## Results for crystals of space group Amm2: minimum direct gaps

This table collects the minimum direct gaps of 9 crystals of space group Amm2. The values come from r2SCAN+rVV10 calculations carried out in VASP. The geometries come from an earlier relaxation with PBE+D3(BJ). Mean atomic mass is determined by the formula and was not calculated.

| crystal | mean atomic mass (u) | minimum direct gap (eV) |
|---|---|---|
| AlB5N6 | 13.76 | 3.347 |
| ScB5N6 | 15.25 | 1.628 |
| AlBN2 | 16.45 | 3.171 |
| GaB5P2N4 | 20.15 | 1.018 |
| InB5N6 | 21.08 | 1.135 |
| In2B4P3N3 | 33.99 | 0.720 |
| Zn5CdO6 | 44.61 | 0.299 |
| Sn3PbO4 | 78.42 | 1.905 |
| Zn5CdTe6 | 100.41 | 0.357 |

- Of all entries, AlB5N6 has the largest minimum direct gap, at 3.347 eV. Zn5CdO6 has the smallest, at 0.299 eV.
- The mean atomic mass and the minimum direct gap broadly move in opposite directions across the table.
- The trend does not hold for Sn3PbO4 against GaB5P2N4. Although Sn3PbO4 has a higher mean atomic mass, 78.42 u compared with 20.15 u, its minimum direct gap of 1.905 eV is larger than the 1.018 eV of GaB5P2N4.
- Crystals that contain boron, 6 in number, show a mean minimum direct gap of 1.837 eV, while the others show 0.854 eV.